The degree of spin polarisation near the Fermi level and formation energy of 9 crystals that contain titanium were calculated with rev-vdW-DF2 in VASP and are gathered in the table that follows.

```
crystal           degree of spin polarisation (%)  formation energy (eV/atom)
TiReTe4 (P-6m2)                               1.0                     −0.2148
Ti2VSe4S2 (P3m1)                             19.9                     −1.0991
TiSi3SnC3 (P3m1)                             30.1                      0.0071
TiMnSe3 (R3m)                                45.2                     −0.7305
TiAlSb2O6 (Pmm2)                             57.1                     −2.2124
ZrTiVS6 (P3m1)                               59.8                     −1.3452
TiCrS4 (P2/m)                                68.7                     −1.0768
ZrTiCl6 (P-31m)                              78.8                     −1.8780
TiAl3O6 (R3)                                100.0                     −3.1506
```

The degree of spin polarisation near the Fermi level ranges from 1.0 % for TiReTe4 to 100.0 % for TiAl3O6. On the whole, the formation energy runs against the degree of spin polarisation near the Fermi level. Where the degree of spin polarisation near the Fermi level is higher, the formation energy is usually lower. Compare TiMnSe3 with Ti2VSe4S2. The former has the higher degree of spin polarisation near the Fermi level, 45.2 % against 19.9 %, but its formation energy is higher, −0.7305 eV/atom against −1.0991 eV/atom. TiCrS4 and TiAlSb2O6 likewise run against the tendency, since TiCrS4 combines the higher degree of spin polarisation near the Fermi level of the two, 68.7 % versus 57.1 %, with a formation energy of −1.0768 eV/atom that is higher than the −2.2124 eV/atom found for TiAlSb2O6.